### Calculated change in volume per atom and substitution energy for point defects in crystals that contain aluminium

Using UPET 0.3.1 at the PET-OMat-S level, we computed the change in volume per atom and substitution energy of 9 point defects in crystals that contain aluminium. The table collects these results.

```
crystal   crystal structure                                                               defect  change in volume (%)  substitution energy (eV)
Al3Rh2Ru             P4/mmm                                           In-doped, cell of 24 atoms                 2.317                     1.917
AlCuS2                I-42d                                           Ge-doped, cell of 32 atoms                 1.417                     2.728
Sr3AlO4F             I4/mcm                                           Ge-doped, cell of 36 atoms                 1.232                     4.072
Al4CoNi3             P4/mmm                                           Mn-doped, cell of 32 atoms                 0.303                     0.745
Al2InAs3               P3m1                                           Si-doped, cell of 24 atoms                −0.039                     1.454
MnAl12                 Im-3                                           Co-doped, cell of 52 atoms                −0.080                     0.360
AlGa5As6               P3m1                                           Si-doped, cell of 48 atoms                −0.102                     0.919
BaAl4                I4/mmm  Ga-doped, +1.5% biaxial strain in the (001) plane, cell of 25 atoms                −0.252                    −0.326
Al2CuPt                P4mm                                           Ni-doped, cell of 32 atoms                −1.041                     0.617
```

No crystal in the table exceeds In-doped Al3Rh2Ru in change in volume per atom (2.317 %), and none falls below Ni-doped Al2CuPt (−1.041 %). In most cases, the crystal with the larger change in volume per atom also has the higher substitution energy. The tendency does not hold for In-doped Al3Rh2Ru and Ge-doped Sr3AlO4F. The change in volume per atom of In-doped Al3Rh2Ru is larger, 2.317 % against 1.232 %, but its substitution energy, 1.917 eV, is lower than that of Ge-doped Sr3AlO4F, 4.072 eV.